## Results for crystals that contain beryllium: band gaps

This table gives the band gaps of 11 crystals that contain beryllium as calculated with G0W0@PBEsol in VASP. Structural relaxation was not part of these runs. It had been done before, with PBEsol. Mean atomic masses were worked out from the formulas and do not depend on the method of calculation.

| crystal | structure | mean atomic mass (u) | band gap (eV) |
|---|---|---|---|
| MgBe2N2 | P-3m1 | 14.07 | 5.6 |
| BeSO4 | I-4 | 17.51 | 10.3 |
| BeS | wurtzite | 20.54 | 5.0 |
| Na2Be3S4 | P-6m2 | 22.36 | 4.1 |
| Be4TeO7 | F-43m | 22.97 | 4.1 |
| CaBe2P2 | P-3m1 | 24.01 | 1.5 |
| ZnBeS2 | P-4m2 | 34.63 | 4.2 |
| Be2TeS | P-4m2 | 44.42 | 2.4 |
| ZnBeSe2 | P-4m2 | 58.08 | 3.5 |
| BeTe | wurtzite | 68.31 | 3.0 |
| ZnBeCdSe3 | P3m1 | 70.62 | 2.0 |

No crystal here exceeds BeSO4 in band gap, which reaches 10.3 eV, and none falls below CaBe2P2, which comes to 1.5 eV. Crystals with a higher mean atomic mass tend to have a smaller band gap. ZnBeSe2 and CaBe2P2 go against this tendency: ZnBeSe2 has the higher mean atomic mass (58.08 u against 24.01 u), yet its band gap is larger, 3.5 eV against 1.5 eV.